Using UPET 0.3.1 at the PET-MAD-S 1.6 level, the mean nearest-neighbour distance and surface energy were obtained for 9 films with (11-20) faces. They are listed below.

```
crystal,crystal structure,film,mean nearest-neighbour distance (Å),surface energy (J/m²)
ScCu2N2Cl(11-20),P-6m2,9.5 Å,2.030,0.7
Si6GeC(11-20),P3m1,3.7 Å,2.095,0.8
AlAg(11-20),WC type,5.9 Å,2.682,1.0
MgAlGaO4(11-20),R3m,4.7 Å,1.819,1.0
Sc2In(11-20),P6_3/mmc,5.1 Å,2.988,1.2
MgZn3O4(11-20),P3m1,4.9 Å,1.896,1.3
MoSiC2(11-20),R3m,4.6 Å,1.855,2.0
Cr2GaC(11-20),P6_3/mmc,4.3 Å,2.055,2.5
WMoC(11-20),P3m1,7.6 Å,2.067,3.4
```

Across this table, the mean nearest-neighbour distance gives no clear guide to the surface energy.